### Calculated work function, surface energy and density of states near the Fermi level of films with (001) faces

The calculations used PBEsol as implemented in VASP. They were carried out for 9 films with (001) faces. The table gives the resulting work function, surface energy and density of states near the Fermi level.

```
crystal	crystal structure	film	work function (eV)	surface energy (J/m²)	DOS within 0.2 eV of the Fermi level (states/eV per atom)
TiMo2(001)	Fmmm	19.7 Å	4.869	2.87	1.0
RhRu2(001)	Cmcm	4.3 Å	5.204	2.79	1.4
Ta(001)	bcc	14.8 Å	3.895	2.75	1.0
TiCu(001)	P4/nmm	11.7 Å	4.263	2.72	1.1
Pd2Pt3(001)	C2/m	4.4 Å	5.080	2.15	2.0
TaNb2CN2(001)	Immm	14.0 Å	3.433	2.00	0.5
LaTiO3(001)	Pnma	5.5 Å	2.621	1.24	0.5
CaSi(001)	Cmcm	3.9 Å	2.842	0.97	1.2
Ba2RuO4(001)	I4/mmm	13.3 Å	2.066	0.45	0.6
```

In most pairs of crystals, the one with the larger work function also has the higher surface energy. Pd2Pt3(001) does not fit this pattern when set beside Ta(001). Its work function is larger, 5.080 eV against 3.895 eV. Its surface energy is lower, 2.15 J/m² against 2.75 J/m². The work function ranges from 2.066 eV for Ba2RuO4(001) to 5.204 eV for RhRu2(001).